The table below lists the defect formation energy, maximum gap near the Fermi level and maximum shift of a host atom of 17 point defects in crystals that contain germanium, as calculated with r2SCAN in VASP 6.6.1.

| crystal | crystal structure | defect | defect formation energy (eV) | max. gap near the Fermi level (eV) | max. shift of a host atom (Å) |
|---|---|---|---|---|---|
| Si5GeSn2 | Cmm2 | Si-on-Ge antisite, cell of 32 atoms | 0.1 | 0.4 | 0.036 |
| Si3Ge4Sn3 | Cm | Sn-on-Ge antisite (next to 2 Ge, 1 Si and 1 Sn), cell of 30 atoms | 0.2 | 0.4 | 0.141 |
| Ge7Te6Se | R3 | Ge vacancy (site 3 of 3), cell of 27 atoms | 0.3 | 0.8 | 0.288 |
| SiGe2C3 | Cm | Si-on-C antisite (site 3 of 3), cell of 36 atoms | 0.8 | 0.3 | 0.283 |
| Si15Ge | Amm2 | He interstitial, cell of 33 atoms | 1.1 | 0.8 | 0.042 |
| Ge4Te3Se | Cm | Te vacancy (site 2 of 2), cell of 23 atoms | 1.8 | 0.4 | 2.050 |
| Si6GeC5 | P31m | Si-on-C antisite (site 2 of 2), cell of 36 atoms | 2.3 | 1.6 | 0.313 |
| GeO2 | P4_2/mnm | H interstitial, cell of 25 atoms | 2.4 | 2.5 | 0.229 |
| Zn4GeSnO8 | F-43m | Sn-on-Zn antisite, cell of 28 atoms | 2.8 | 0.9 | 0.085 |
| Ge2SiN4 | P2_1/m | N vacancy (site 3 of 4), cell of 27 atoms | 3.1 | 1.0 | 0.083 |
| SiGe3C4 | Cm | Ge-on-C antisite (site 2 of 4), cell of 32 atoms | 4.2 | 1.4 | 0.296 |
| Si2GeSnO8 | Immm | O vacancy (next to 2 Si), cell of 35 atoms | 4.3 | 2.9 | 0.816 |
| SiGe2SnO8 | Imm2 | O vacancy (site 3 of 4), cell of 35 atoms | 4.4 | 2.3 | 0.341 |
| Si3Ge5 | P-43m | Si interstitial, cell of 33 atoms | 4.6 | 0.5 | 0.094 |
| ZrTi2GeO8 | Pm | Ge-on-Ti antisite (site 2 of 2), cell of 24 atoms | 4.8 | 3.6 | 0.170 |
| SiGeO4 | Cmmm | O vacancy (next to 1 Ge and 2 Si), cell of 23 atoms | 5.2 | 3.7 | 0.689 |
| HfGeO4 | I4_1/a | Ge vacancy, cell of 23 atoms | 11.0 | 3.3 | 0.130 |

The defect formation energy is highest for the Ge vacancy in HfGeO4, at 11.0 eV, and lowest for the Si-on-Ge antisite in Si5GeSn2, at 0.1 eV. In general, a larger maximum gap near the Fermi level goes together with a higher defect formation energy. The Si-on-C antisite in Si6GeC5 and the Si interstitial in Si3Ge5 form an exception: with maximum gap near the Fermi level values of 1.6 eV and 0.5 eV, the defect formation energy of the Si-on-C antisite in Si6GeC5 (2.3 eV) is lower than that of the Si interstitial in Si3Ge5 (4.6 eV). Separating the 7 crystals that contain oxygen from the others gives mean defect formation energies of 5.0 eV and 1.9 eV, respectively.

All defects considered are neutral. Their energies are given for atoms exchanged with the pure elements.